### Density and longitudinal speed of sound in a set of crystals that contain carbon

For 14 crystals that contain carbon, the density and longitudinal speed of sound were calculated with PET-MAD-S 1.6 using UPET. The results are collected in the following table.

| crystal | density (g/cm³) | longitudinal speed of sound (km/s) |
|---|---|---|
| ZrHf5CN5 (Cm) | 12.4 | 5.77 |
| TaNbC2 (Imma) | 11.0 | 6.10 |
| TiWMoC2 (R3m) | 10.0 | 6.18 |
| GePb3C2 (P2_1) | 8.7 | 3.53 |
| TaNb2C3 (P-6m2) | 8.5 | 6.80 |
| Nb4CN3 (Pmn2_1) | 8.1 | 7.95 |
| SnC (rock salt) | 8.1 | 6.12 |
| BaZn2TeC (P3m1) | 6.1 | 3.91 |
| TiNbSiC (R3m) | 5.6 | 7.47 |
| TaV2Si3C6 (P3m1) | 5.4 | 8.24 |
| TaSi4C5 (R3m) | 5.3 | 8.65 |
| Si4Ge4PbC (R3m) | 4.9 | 4.54 |
| Si5Ge4PbC2 (Cm) | 4.9 | 5.80 |
| SiGe4C7 (Cm) | 4.6 | 6.62 |

- Among the entries, ZrHf5CN5 has the highest density, at 12.4 g/cm³, and SiGe4C7 has the lowest density, at 4.6 g/cm³.
- Knowledge of the longitudinal speed of sound of a crystal in this table gives little indication of its density.
- The crystals ZrHf5CN5 and Si5Ge4PbC2 have nearly the same longitudinal speed of sound (5.77 km/s and 5.80 km/s) but clearly different values of density (12.4 g/cm³ and 4.9 g/cm³).
- For the rest of the table the mean density is 9.1 g/cm³, whereas for the 6 crystals that contain silicon it is 5.1 g/cm³.